The density and minimum direct gap were calculated for 13 crystals that contain silicon. The method is PBE. The program is the unnamed code. Note on the mean atomic mass: it is taken from the formula. It was not calculated.

```
crystal    structure  density (g/cm³)  mean atomic mass (u)  minimum direct gap (eV)
Hf2Si3C5        P3m1             6.56                  50.1                     1.17
Ti2SiPbO6     P4/mmm             5.90                  42.7                     1.76
Si2GeN4           Cc             4.23                  26.4                     3.29
TiSi3O8         P2/m             4.15                  21.7                     1.21
SiGe              Cm             3.81                  50.4                     0.53
Si2SnO6           C2             3.36                  30.1                     3.44
MgSiN2         I-42d             3.09                  20.1                     3.71
SiGeO4          P2_1             2.95                  27.5                     4.00
ZrSi2O6           C2             2.75                  27.0                     5.39
Si7Ge           Pmm2             2.69                  33.7                     0.70
Na2SiO3       Cmc2_1             2.54                  20.3                     4.15
SiO2          P6_222             2.37                  20.0                     5.73
SiO2          P6_522             1.81                  20.0                     5.76
```

Crystals with a larger minimum direct gap mostly have a lower mean atomic mass. Si2SnO6 is an exception. Its minimum direct gap is larger than that of TiSi3O8 (3.44 eV against 1.21 eV). But its mean atomic mass is higher: 30.1 u against 21.7 u. A further exception is ZrSi2O6 compared with MgSiN2. The minimum direct gap of ZrSi2O6 is larger, 5.39 eV compared with 3.71 eV. Yet its mean atomic mass, 27.0 u, is higher than the 20.1 u of MgSiN2.